Films that contain hafnium: surface energy, work function and density of states near the Fermi level

The surface energy, work function and density of states near the Fermi level given here for 11 films that contain hafnium came from PBE calculations run in Quantum ESPRESSO.

```
crystal          crystal structure    film  surface energy (J/m²)  work function (eV)  DOS within 0.2 eV of the Fermi level (states/eV per atom)
Zr2HfN3(100)                  C2/m  13.7 Å                    1.4               2.348                                                        0.4
HfTa2C3(001)                  Immm   9.6 Å                    3.7               4.299                                                        0.4
Hf3CN2(010)                   Immm   4.6 Å                    1.7               2.732                                                        0.4
HfTiSi2(010)                Pmc2_1  15.4 Å                    2.4               3.946                                                        0.6
HfTiSi4(010)                  Amm2   5.4 Å                    2.0               4.495                                                        0.8
ZrHfSi2(100)                P2_1/m   5.3 Å                    1.8               3.727                                                        0.6
ZrHf2CN2(10-10)              P-3m1   5.6 Å                    2.7               3.822                                                        0.5
HfTi4N5(001)                  Immm  22.9 Å                    2.6               3.042                                                        0.4
HfCoNiSi2(100)               I-4m2   7.5 Å                    2.3               4.452                                                        0.8
HfMo(010)                     Cmmm  12.3 Å                    1.6               4.028                                                        1.0
HfNb3N4(100)                  Imm2   7.5 Å                    2.5               3.947                                                        0.6
```

Where the work function was larger, the density of states near the Fermi level was mostly higher too. Not every pair followed it. HfTa2C3(001) had a larger work function than ZrHfSi2(100) (4.299 eV against 3.727 eV), but a density of states near the Fermi level of 0.4 states/eV per atom, which was lower than the 0.6 states/eV per atom of ZrHfSi2(100).